### Calculated lattice parameter a and density of crystals with the cubic perovskite structure

For 6 crystals with the cubic perovskite structure, the table gives the lattice parameter a and density obtained from LDA calculations in JDFTx. The column of mean atomic mass needs no calculation, since it follows from the formula.

```
crystal  a (Å)  mean atomic mass (u)  density (g/cm³)
NaMgF3    3.83                  20.9              3.1
BaLiF3    3.89                  40.3              5.7
KMgF3     3.91                  24.1              3.4
KMnF3     4.09                  30.2              3.7
CsCdF3    4.38                  60.5              6.0
CsPbBr3   5.76                 116.0              5.0
```

At 5.76 Å, the lattice parameter a of CsPbBr3 is the largest in the set. That of NaMgF3, 3.83 Å, is the smallest. Where the lattice parameter a is larger, the mean atomic mass is usually higher too. The tendency does not hold for KMgF3 and BaLiF3. Of the two, KMgF3 has the larger lattice parameter a (3.91 Å against 3.89 Å), while its mean atomic mass is lower: 24.1 u against 40.3 u.